## Mean nearest-neighbour distance, density and minimum direct gap for a set of crystals that contain gold

This table holds 9 crystals that contain gold. For each one it gives the mean nearest-neighbour distance, density and minimum direct gap, as calculated with r2SCAN in the unnamed plane-wave code.

```
crystal	structure	mean nearest-neighbour distance (Å)	density (g/cm³)	minimum direct gap (eV)
LiAu7O4	C2/m	1.9903	11.88	0.717
NaAu7O4	C2/m	2.0436	11.36	0.916
GaInAu2O4	C2/m	2.0390	10.00	0.441
ZnAu2SiSe4	I-4	2.4014	7.02	0.269
AuBiS2	P-6m2	2.4135	7.00	1.765
InAu2BS4	I-4	2.1545	6.77	0.635
GaAuS2	I-42d	2.3483	6.49	0.364
CsAuBr3	I4/mmm	2.7627	5.41	0.706
Al2CuAuS4	I-4	2.2992	4.70	1.696
```

The table shows a trend. When the mean nearest-neighbour distance is larger, the density is mostly lower. Compare AuBiS2 and Al2CuAuS4: mean nearest-neighbour distance 2.4135 Å and 2.2992 Å, density 7.00 g/cm³ and 4.70 g/cm³. Here the crystal with the larger mean nearest-neighbour distance has the higher density, against the trend. Group the crystals that contain oxygen. There are 3 of them, with a mean density of 11.08 g/cm³. The others average 6.23 g/cm³. LiAu7O4 has the highest density in the table, 11.88 g/cm³. Al2CuAuS4 has the lowest, 4.70 g/cm³.